**Crystals of two elements: electron mean free path at 300 K and Fermi velocity**

For 10 crystals of two elements the table gives electron mean free path at 300 K and Fermi velocity, each value calculated at the r2SCAN level with the unnamed code.

| crystal | structure | electron mean free path at 300 K (nm) | mean Fermi velocity (×10⁵ m/s) |
|---|---|---|---|
| NaAu2 | P6/mmm | 27.5 | 13.468 |
| Co2P | antifluorite | 18.1 | 5.654 |
| WGe | WC type | 18.0 | 5.118 |
| IrW | P4/mmm | 12.9 | 8.431 |
| LiZn | Fd-3m | 12.2 | 10.663 |
| SrMg3 | Fm-3m | 7.8 | 5.752 |
| NiI | rock salt | 5.4 | 5.682 |
| PdRh2 | Immm | 4.2 | 3.193 |
| Pt2Rh | I4/mmm | 3.8 | 3.713 |
| NbN | Cm | 3.6 | 2.820 |

Of all the crystals here, the electron mean free path at 300 K is longest for NaAu2 (27.5 nm) and shortest for NbN (3.6 nm). Looking across the table, a higher Fermi velocity tends to come with a longer electron mean free path at 300 K. An exception is LiZn: its Fermi velocity is higher than that of Co2P (10.663 ×10⁵ m/s against 5.654 ×10⁵ m/s), yet its electron mean free path at 300 K is shorter (12.2 nm against 18.1 nm). With Fermi velocities of 5.654 ×10⁵ m/s and 5.682 ×10⁵ m/s, Co2P and NiI are practically level, while their electron mean free paths at 300 K, 18.1 nm and 5.4 nm, differ clearly.